# Results: elastic constant C11 and maximum zone-centre phonon frequency without LO shift of crystals that contain lead

Below are the elastic constant C11 and maximum zone-centre phonon frequency without LO shift of 8 crystals that contain lead. Every value was computed with PET-OMat-S using UPET 0.3.1.

| crystal | structure | C11 (GPa) | max. phonon at Γ, no LO shift (cm⁻¹) |
|---|---|---|---|
| Al7Pb | P4/mmm | 71 | 281.1 |
| La2Pb | P6_3/mmc | 68 | 112.2 |
| GePb3C2 | I-4m2 | 92 | 435.8 |
| Cd2Pb | antifluorite | 8 | 59.7 |
| Si5PbN8 | R-3m | 533 | 853.3 |
| VPbO4 | I4_1/amd | 138 | 790.7 |
| HgPbTeSe | R3m | 37 | 134.4 |
| MoSnPbC | P3m1 | 82 | 761.7 |

- The elastic constant C11 is highest for Si5PbN8 and lowest for Cd2Pb, at 533 GPa and 8 GPa respectively.
- Crystals with a higher maximum zone-centre phonon frequency without LO shift mostly show a higher elastic constant C11 as well, with some exceptions.
- This does not hold for HgPbTeSe and La2Pb. The maximum zone-centre phonon frequency without LO shift of HgPbTeSe is higher (134.4 cm⁻¹ against 112.2 cm⁻¹), but its elastic constant C11 of 37 GPa is lower than the 68 GPa of La2Pb.